Here are the calculated lattice parameter a and density of 10 crystals of space group R-3c that contain fluorine. Method: SevenNet-l3i5, run in SevenNet. The mean atomic mass was not computed. It is taken from each formula.

```
crystal  a (Å)  density (g/cm³)  mean atomic mass (u)
CrF3      5.11            3.567                  27.2
NiF3      4.94            4.111                  28.9
AlF3      5.04            3.019                  21.0
Cu2F3     5.41            5.145                  36.8
FeF3      5.35            3.354                  28.2
VF3       5.29            3.239                  27.0
InF3      5.50            4.453                  43.0
ZnHgF3    5.84            7.734                  64.6
Li2F3     4.85            2.387                  14.2
GaF3      5.10            4.222                  31.7
```

Of all crystals here, ZnHgF3 has the largest lattice parameter a (5.84 Å) and Li2F3 the smallest lattice parameter a (4.85 Å). Crystals with a larger lattice parameter a mostly have a higher mean atomic mass as well.

VF3 is an exception. Its lattice parameter a is larger than that of NiF3 (5.29 Å against 4.94 Å), but its mean atomic mass is lower (27.0 u against 28.9 u). The same holds for FeF3 and GaF3. FeF3 has a larger lattice parameter a than GaF3 (5.35 Å and 5.10 Å). Its mean atomic mass, however, is lower (28.2 u and 31.7 u). Going down the group gives a steady rise in lattice parameter a: AlF3 5.04 Å, GaF3 5.10 Å, InF3 5.50 Å.